The table below lists the electron–phonon coupling constant, phonon-limited resistivity at 300 K and formation energy of 8 crystals that contain titanium, calculated with PBEsol in the unnamed code. The column for mean atomic mass came from the formula alone, not from the calculations.

```json
[
  {"crystal": "Ti3WSi4", "structure": "Pmm2", "electron–phonon coupling λ": 0.4, "resistivity from phonons at 300 K (μΩ cm)": 22.37, "formation energy (eV/atom)": -0.4711, "mean atomic mass (u)": 55.0},
  {"crystal": "TiMo3CN3", "structure": "P3m1", "electron–phonon coupling λ": 0.7, "resistivity from phonons at 300 K (μΩ cm)": 64.44, "formation energy (eV/atom)": -0.7786, "mean atomic mass (u)": 48.7},
  {"crystal": "TiVAs", "structure": "P4/nmm", "electron–phonon coupling λ": 0.6, "resistivity from phonons at 300 K (μΩ cm)": 43.38, "formation energy (eV/atom)": -0.4662, "mean atomic mass (u)": 57.9},
  {"crystal": "Ti3Cu2Mo", "structure": "P-3m1", "electron–phonon coupling λ": 0.5, "resistivity from phonons at 300 K (μΩ cm)": 40.19, "formation energy (eV/atom)": -0.0989, "mean atomic mass (u)": 61.1},
  {"crystal": "TiTaV2Si4", "structure": "Pmm2", "electron–phonon coupling λ": 0.4, "resistivity from phonons at 300 K (μΩ cm)": 18.92, "formation energy (eV/atom)": -0.4294, "mean atomic mass (u)": 55.4},
  {"crystal": "ZrTi2O", "structure": "Cmmm", "electron–phonon coupling λ": 0.4, "resistivity from phonons at 300 K (μΩ cm)": 28.82, "formation energy (eV/atom)": -1.5244, "mean atomic mass (u)": 50.7},
  {"crystal": "TiPd2", "structure": "Immm", "electron–phonon coupling λ": 0.3, "resistivity from phonons at 300 K (μΩ cm)": 14.48, "formation energy (eV/atom)": -0.6491, "mean atomic mass (u)": 86.9},
  {"crystal": "Ti6SiGe2", "structure": "P-62m", "electron–phonon coupling λ": 0.2, "resistivity from phonons at 300 K (μΩ cm)": 28.60, "formation energy (eV/atom)": -0.7204, "mean atomic mass (u)": 51.2}
]
```

As a tendency, a higher phonon-limited resistivity at 300 K went with a larger electron–phonon coupling constant in this table. Ti6SiGe2 and TiTaV2Si4 went against the tendency. The phonon-limited resistivity at 300 K was higher for Ti6SiGe2 (28.60 μΩ cm) than for TiTaV2Si4 (18.92 μΩ cm), while the electron–phonon coupling constant of Ti6SiGe2 (0.2) was smaller than that of TiTaV2Si4 (0.4). For the 3 crystals that contain silicon, the mean phonon-limited resistivity at 300 K came to 23.30 μΩ cm, compared with 38.26 μΩ cm for the others.